Crystals that contain niobium: shear modulus and maximum zone-centre phonon frequency without LO shift from calculations

Let's start with the table. It holds the shear modulus and maximum zone-centre phonon frequency without LO shift of 15 crystals that contain niobium, all computed with SevenNet-0 in SevenNet 0.13.0.

| crystal | structure | shear modulus (GPa) | max. phonon at Γ, no LO shift (cm⁻¹) |
|---|---|---|---|
| ZrTi2NbO8 | Imm2 | 76.14 | 647 |
| NbTeO | Cmmm | 20.99 | 524 |
| LiNbO3 | R-3c | 72.73 | 830 |
| TiNb2O6 | P-3m1 | 69.34 | 427 |
| NbCo4W | F-43m | 62.01 | 360 |
| HfTiNbN3 | P3m1 | 87.04 | 564 |
| TiNbSi4 | F222 | 60.99 | 336 |
| HfNbIr6 | Fm-3m | 60.28 | 140 |
| HfTa2Nb4N7 | C2/m | 96.03 | 593 |
| TiNbRuMo | F-43m | 29.30 | 148 |
| Nb3CoPd2Ge3 | Amm2 | 33.34 | 240 |
| TaNbW2Mo2 | Amm2 | 31.27 | 198 |
| NbMo | CsCl type | 35.38 | 134 |
| K2TaNbS6 | P4/mmm | 33.81 | 336 |
| TaNbSi4 | Pmma | 46.22 | 348 |

The maximum zone-centre phonon frequency without LO shift and the shear modulus mostly go up together here. Where the maximum zone-centre phonon frequency without LO shift is higher, the shear modulus is usually higher too. One pair that breaks the pattern is NbTeO and HfNbIr6. The maximum zone-centre phonon frequency without LO shift of NbTeO is 524 cm⁻¹ and that of HfNbIr6 is 140 cm⁻¹, yet the shear modulus of NbTeO, 20.99 GPa, is lower than the 60.28 GPa of HfNbIr6. The shear modulus is highest for HfTa2Nb4N7 (96.03 GPa) and lowest for NbTeO (20.99 GPa).

One caution: from calculations like these we cannot tell whether all of these crystals can be made, and some of them exist only on paper.